Density and volume per atom across crystals that contain molybdenum

We calculate the density and volume per atom of 15 crystals that contain molybdenum with PBEsol, running VASP, and collect the results in this table. We derive the mean atomic mass from the chemical formula, not from the calculations.

```
crystal,density (g/cm³),volume per atom (Å³),mean atomic mass (u)
CrMoO6 (P4/mmm),4.01,12.6,30
WMoB8 (C2/m),7.21,8.4,37
HfTi2MoO8 (Imm2),6.23,11.1,42
TiMoCN (P4/mmm),7.21,9.8,42
TiCr2MoC2 (P4mm),7.07,10.6,45
NbMo3N4 (Cmmm),9.06,10.0,55
Zr2TiMoN2 (Amm2),7.12,13.8,59
CoMoSi (Amm2),8.46,12.0,61
W2MoS9 (Cmmm),3.82,27.3,63
W3MoS12 (P4mm),3.71,28.9,65
MoPbSO2 (P4/mmm),7.96,15.3,73
Ta2MoC3 (C2/m),12.76,10.7,82
Nb3AlPtMo3 (R3),10.27,15.9,99
Nb4WMo3 (P4/mmm),10.72,16.3,105
TaWMoAs3 (Amm2),11.64,16.3,114
```

The volume per atom and the mean atomic mass tend to rise together: a larger volume per atom usually comes with a higher mean atomic mass. CrMoO6 breaks the pattern relative to NbMo3N4. Its volume per atom is larger (12.6 Å³ against 10.0 Å³), while its mean atomic mass is lower (30 u against 55 u). The volume per atom hardly separates TiCr2MoC2 (10.6 Å³) from Ta2MoC3 (10.7 Å³), yet their mean atomic masses differ clearly, at 45 u and 82 u. The mean volume per atom is 23.8 Å³ among the 3 crystals that contain sulfur and 12.3 Å³ among the others. At 28.9 Å³, the volume per atom of W3MoS12 is the largest in the table. WMoB8 sits at the other end with 8.4 Å³.